The following 7 crystals that contain tungsten are listed with their formation energy and Fermi velocity, as calculated in Quantum ESPRESSO with PW91.

```
crystal,formation energy (eV/atom),mean Fermi velocity (×10⁵ m/s)
TaW (R-3m),0.3174,5.6
TiWGe (R3m),0.1440,2.9
TaW (Cmmm),-0.0614,6.3
TaWMo (P3m1),-0.0981,7.2
TiWC (R3m),-0.4158,2.6
ZrWC2 (P-6m2),-0.4530,4.9
HfWN (P3m1),-0.6877,6.2
```

Formation energy ranges from -0.6877 eV/atom for HfWN to 0.3174 eV/atom for TaW (R-3m). Sorting by formation energy gives no clear pattern in Fermi velocity.